## Computed mean nearest-neighbour distance, band gap and density of crystals of space group P-6m2 that contain carbon

Using rVV10 in the unnamed plane-wave code, we computed the mean nearest-neighbour distance, band gap and density of 6 crystals of space group P-6m2 that contain carbon. The table summarizes these results. The calculations do not produce the mean atomic mass. We obtain it from the formula of each crystal.

```
crystal  mean atomic mass (u)  mean nearest-neighbour distance (Å)  band gap (eV)  density (g/cm³)
GeSiC2                  31.18                               1.8369          1.529             3.29
Si2GeC                  35.20                               2.1057          0.000             2.63
SiSnC2                  42.70                               1.9651          0.602             3.94
SiGe2C                  46.34                               2.1557          0.000             3.40
GeSnC2                  53.84                               2.0004          0.567             4.90
GePbC2                  75.96                               2.0558          0.000             6.64
```

In most cases, the crystals with a larger mean nearest-neighbour distance have a smaller band gap.